# Exercise: minimum direct gaps for a set of crystals that contain lithium

Consider the following 8 crystals that contain lithium. Their minimum direct gaps were calculated using VASP at the G0W0@PBE level, and the results are given in the table. It should be borne in mind that the atomic positions and cell shapes come from a prior relaxation with PBEsol. The mean atomic mass listed here is fixed by the formula and is not part of the computed data.

| crystal | structure | minimum direct gap (eV) | mean atomic mass (u) |
|---|---|---|---|
| BaLiBi | P6_3/mmc | 1.046 | 118 |
| KLiSe2 | P6_3/mmc | 1.466 | 51 |
| Li2GaRhO4 | P-3m1 | 1.617 | 31 |
| NaLi5As2 | P3m1 | 2.048 | 26 |
| NaLiS2 | P3m1 | 2.737 | 24 |
| Li4YTaO6 | C2 | 5.922 | 33 |
| KLiH2O2 | P-4m2 | 6.013 | 13 |
| NaLi2F3 | Immm | 11.846 | 16 |

Of all the crystals listed, NaLi2F3 has the largest minimum direct gap (11.846 eV) and BaLiBi the smallest (1.046 eV). As a general tendency, where the minimum direct gap is larger, the mean atomic mass is lower. Compare Li4YTaO6 with NaLi5As2. The minimum direct gap of Li4YTaO6 is larger (5.922 eV against 2.048 eV), while its mean atomic mass is higher (33 u against 26 u).